# Maximum shift of a host atom, outward shift of the neighbours and gap between filled and empty levels of point defects in crystals that contain tellurium

The calculations used r2SCAN in VASP and cover 11 point defects in crystals that contain tellurium. For each, the table gives the maximum shift of a host atom, outward shift of the neighbours and gap between filled and empty levels.

| crystal | crystal structure | defect | max. shift of a host atom (Å) | mean outward shift of neighbours (Å) | gap between filled and empty levels (eV) |
|---|---|---|---|---|---|
| ZnHgTeSe | P3m1 | Se vacancy, cell of 35 atoms | 0.7 | -0.367 | 0.56 |
| Zn6Te5S | P-4m2 | Zn vacancy (site 2 of 3), cell of 23 atoms | 0.1 | -0.127 | 0.00 |
| Ge6TeSe5 | Cm | Se vacancy (site 3 of 3), cell of 35 atoms | 0.6 | -0.178 | 0.14 |
| GaCuTe2 | I-42d | Cu vacancy, cell of 31 atoms | 0.1 | -0.109 | 0.00 |
| Hg3Te2S | P3m1 | Hg vacancy (next to 4 Te), cell of 23 atoms | 0.3 | -0.289 | 0.00 |
| MgCdHgTe3 | Imm2 | Te vacancy (next to 2 Cd and 2 Mg), cell of 29 atoms | 0.9 | -0.142 | 1.28 |
| ZnCd5Te3Se3 | Cm | Cd vacancy (site 1 of 5), cell of 35 atoms | 0.4 | -0.171 | 0.00 |
| Pb3TeSe2 | P2/m | Te vacancy, cell of 23 atoms | 0.4 | -0.178 | 0.11 |
| GeSb2Te4 | – | Ge-on-Te antisite (next to 3 Sb), sheet, cell of 28 atoms | 0.3 | -0.230 | 0.00 |
| MgTe | P6_422 | Te vacancy, cell of 23 atoms | 0.4 | -0.293 | 0.81 |
| Cd6TeSe5 | Cm | Se vacancy (site 3 of 5), cell of 23 atoms | 1.1 | -0.207 | 1.19 |

The 3 crystals that contain cadmium have a mean gap between filled and empty levels of 0.82 eV, compared with 0.20 eV for the others. On the whole, the gap between filled and empty levels and the maximum shift of a host atom rise together, with a larger gap between filled and empty levels mostly matching a larger maximum shift of a host atom. A departure from this pattern appears for the Te vacancy in MgTe and the Se vacancy in Ge6TeSe5. The gap between filled and empty levels is larger for the Te vacancy in MgTe (0.81 eV) than for the Se vacancy in Ge6TeSe5 (0.14 eV), yet the maximum shift of a host atom is smaller for the Te vacancy in MgTe (0.4 Å) than for the Se vacancy in Ge6TeSe5 (0.6 Å).